Maximum shift of a host atom and defect formation energy for a set of point defects in crystals that contain indium

The table lists the maximum shift of a host atom and defect formation energy of 18 point defects in crystals that contain indium, calculated with MACE-MPA-0 in MACE 0.3.16.

| crystal | crystal structure | defect | max. shift of a host atom (Å) | defect formation energy (eV) |
|---|---|---|---|---|
| In3SbAsN | P3m1 | N interstitial, cell of 25 atoms | 1.2 | 0.00 |
| MnInCu4 | P6_3mc | Cu-on-Mn antisite, cell of 36 atoms | 0.1 | 0.19 |
| In2SbAs | R3m | As-on-In antisite (next to 1 As and 3 Sb), cell of 28 atoms | 0.1 | 1.03 |
| AlIn2Sb3 | P3m1 | Al interstitial, cell of 25 atoms | 0.2 | 1.35 |
| GaInSe2 | – | Ga vacancy, sheet, cell of 47 atoms | 1.0 | 1.66 |
| GaIn2SbP2 | P3m1 | P vacancy (site 4 of 4), cell of 35 atoms | 0.8 | 1.98 |
| Al2GaInP4 | Pm | In interstitial, cell of 33 atoms | 2.9 | 2.36 |
| In6As5P | P3m1 | In vacancy (site 1 of 6), cell of 35 atoms | 0.4 | 2.91 |
| AlGaIn2N4 | Pm | Al interstitial, cell of 33 atoms | 0.9 | 3.03 |
| Al5InAs5P | Cm | In interstitial, cell of 37 atoms | 0.2 | 3.05 |
| Y3InC | Pm-3m | Y-on-In antisite, cell of 35 atoms | 0.1 | 3.34 |
| InGaZnO4 | R3m | S interstitial, cell of 29 atoms | 1.1 | 3.48 |
| Al2GaInO6 | Cm | In-on-Al antisite (site 1 of 2), cell of 30 atoms | 0.3 | 4.30 |
| AlIn2Cu3O6 | C2/m | O vacancy (next to 1 Al and 1 Cu), cell of 35 atoms | 0.5 | 4.41 |
| NbInSi2O8 | I-4m2 | O vacancy (3-fold site), cell of 35 atoms | 0.7 | 4.81 |
| InAlN2 | Cm | In vacancy, +1% biaxial strain in the (10-10) plane, cell of 31 atoms | 0.3 | 5.01 |
| Ga5InN6 | Cm | Ga vacancy (site 5 of 5), cell of 35 atoms | 0.3 | 5.99 |
| AlInO3 | P6_3/mmc | O vacancy (3-fold site), cell of 29 atoms | 0.1 | 6.62 |

Comparing the maximum shift of a host atom with the defect formation energy for these crystals gives no clear relation. The mean defect formation energy is 1.09 eV for the 4 crystals that contain antimony and 3.65 eV for all other crystals in the table.